## Point defects in crystals that contain carbon: density of states near the Fermi level and substitution energy

Here we look at 17 point defects in crystals that contain carbon. Their density of states near the Fermi level and substitution energy were calculated with PBEsol in GPAW and are given in the table.

```
crystal    crystal structure                      defect  DOS within 0.4 eV of the Fermi level (states/eV per atom)  substitution energy (eV)
ZrTaCN                P4/mmm  Se-doped, cell of 32 atoms                                                      0.325                       4.7
TiTaC2                  R-3m  Mn-doped, cell of 28 atoms                                                      0.324                       3.2
Si4GeC                  P3m1  Bi-doped, cell of 24 atoms                                                      0.215                       2.2
Si2Ge3C                   Cm  Bi-doped, cell of 36 atoms                                                      0.142                       1.7
SiGe2C                 P-4m2  In-doped, cell of 32 atoms                                                      0.194                       1.5
HfTiC2                P4/mmm   V-doped, cell of 32 atoms                                                      0.190                       1.2
SiC                rock salt   B-doped, cell of 54 atoms                                                      0.152                       1.0
WSiC2                   P3m1   B-doped, cell of 36 atoms                                                      0.268                       0.8
In2Fe2SeC               P4mm  Sb-doped, cell of 24 atoms                                                      0.635                       0.5
ScTaC2                  R-3m  Zr-doped, cell of 28 atoms                                                      0.183                       0.4
MoC                 P6_3/mmc   V-doped, cell of 32 atoms                                                      0.460                       0.3
Si2GeC                 P-4m2  As-doped, cell of 32 atoms                                                      0.174                       0.1
Ti4AlSbC2              P-6m2  Sn-doped, cell of 32 atoms                                                      0.502                      -0.6
Ge3C                   P-4m2   B-doped, cell of 32 atoms                                                      0.112                      -1.4
Hf2MoSiC4               P3m1   N-doped, cell of 32 atoms                                                      0.300                      -1.8
Zr2CN                   R-3m   O-doped, cell of 28 atoms                                                      0.253                      -3.7
Ti2CN                   R-3m   O-doped, cell of 28 atoms                                                      0.323                      -3.8
```

We see no clear link between the density of states near the Fermi level and the substitution energy among these crystals. Sb-doped In2Fe2SeC has the highest density of states near the Fermi level here, 0.635 states/eV per atom, while B-doped Ge3C has the lowest density of states near the Fermi level, 0.112 states/eV per atom.

Each defect is neutral, and its energy is computed for atoms exchanged with the pure elements.